Crystals of space group Pmc2_1 that contain nickel and their formation energy and density of states near the Fermi level

Below are the formation energy and density of states near the Fermi level of 14 crystals of space group Pmc2_1 that contain nickel. All values were calculated with PBE using VASP.

```
crystal	formation energy (eV/atom)	DOS within 0.2 eV of the Fermi level (states/eV per atom)
YScCoNi	-0.3176	0.86
YHfCoNi	-0.3142	0.77
FeNiGe2	-0.1769	0.77
HfNiGe2	-0.2989	0.56
GaNi2As	-0.3360	0.38
CoNiGe2	-0.2754	0.37
CoNiSiGe	-0.3902	0.36
CoNiSi2	-0.5339	0.34
NiIrSi2	-0.6007	0.34
NiPdSn2	-0.3500	0.30
NiPdGe2	-0.3684	0.30
NiPtSiGe	-0.4564	0.28
NiPdSi2	-0.5077	0.26
NiPtSi2	-0.5863	0.25
```

FeNiGe2 comes out on top for formation energy with -0.1769 eV/atom, while NiIrSi2 sits at the bottom with -0.6007 eV/atom. As a rough rule here, the higher the density of states near the Fermi level, the higher the formation energy. The trend does not hold for NiIrSi2 compared with NiPtSiGe. With 0.34 states/eV per atom against 0.28 states/eV per atom, NiIrSi2 has the higher density of states near the Fermi level, but its formation energy of -0.6007 eV/atom is lower than that of NiPtSiGe, which is -0.4564 eV/atom. For NiPdSi2 -0.5077 eV/atom, NiPdGe2 -0.3684 eV/atom, NiPdSn2 -0.3500 eV/atom, with one element swapped for the next one down the group, the formation energy increases step by step. For the 6 crystals that contain silicon, the formation energy comes to -0.5125 eV/atom on average, against -0.3047 eV/atom for the remaining ones. These calculations don't settle whether each crystal can be made. A few of them exist only on paper so far.